We calculated the effective hole mass and density of 10 crystals of space group Amm2. The calculations used PBEsol and were run in GPAW 26.7.0.

```
crystal,hole mass (mₑ),density (g/cm³)
Na4CrSO8,3.9,2.748
Cd2Ag2AsPO8,2.0,6.221
KHf2BiO6,1.7,8.249
Ca2ZrTiO6,1.6,4.056
KYHf2O6,1.6,7.012
GeSnO3,1.5,6.002
KYHf2S6,0.8,4.649
TiSnO3,0.4,5.737
Zn3CdS4,0.4,4.204
Rb2CaSnBrCl5,0.4,2.969
```

The data give no clear trend between the density and the effective hole mass. The density is highest for KHf2BiO6 (8.249 g/cm³) and lowest for Na4CrSO8 (2.748 g/cm³). Of the crystals in the table, 3 contain hafnium. They average 6.637 g/cm³ in density. The remaining crystals average 4.562 g/cm³.